This table contains 7 crystals that contain iron. Their net spin moments per atom were computed in PySCF 2.15.1 with PBEsol. The structures used here had been relaxed beforehand with PBE. Unlike the other columns, the mean atomic mass follows directly from the formula.

| crystal | mean atomic mass (u) | net moment per atom (μB) |
|---|---|---|
| NdFeO3 (cubic perovskite) | 49.6 | 0.67 |
| FeSbAsS (P4/nmm) | 71.1 | 0.51 |
| ZnCrAlFe (P4mm) | 50.1 | 1.23 |
| FeBiAsS (P4/nmm) | 93.0 | 0.51 |
| Li2FeTe2 (P-4m2) | 65.0 | 0.80 |
| Fe2Rh2N (P4/mmm) | 66.3 | 1.34 |
| FeCoB2 (Amm2) | 34.1 | 0.23 |

For Fe2Rh2N a net spin moment per atom of 1.34 μB was obtained, the largest in the set, and for FeCoB2 one of 0.23 μB, the smallest. No clear relation between the mean atomic mass and the net spin moment per atom is seen in this table. The mean atomic mass is nearly the same for Li2FeTe2 (65.0 u) and Fe2Rh2N (66.3 u), but the net spin moment per atom differs clearly: 0.80 μB against 1.34 μB.